Listed here are 7 crystals that contain manganese together with their mean nearest-neighbour distance, density and formation energy, each obtained from a PBE calculation in Quantum ESPRESSO.

```
crystal      structure  mean nearest-neighbour distance (Å)  density (g/cm³)  formation energy (eV/atom)
Mn2FeIr        Heusler                                 2.54             11.7                     -0.0133
MnCoNi3Pd3       P-4m2                                 2.57              9.7                     -0.0597
Mn2Fe2N           Cmmm                                 1.90              7.3                     -0.0626
MnAl         CsCl type                                 2.59              5.1                     -0.1007
Mn3Ga2Fe3C2      P-4m2                                 2.05              7.5                     -0.1202
MnPdAs           P-62m                                 2.58              8.1                     -0.2347
TiMn2         P6_3/mmc                                 2.47              6.9                     -0.2956
```

Within this table there is no discernible connection between the formation energy and the mean nearest-neighbour distance. The volumes calculated with PBE are usually slightly too large, so the resulting densities are slightly too low.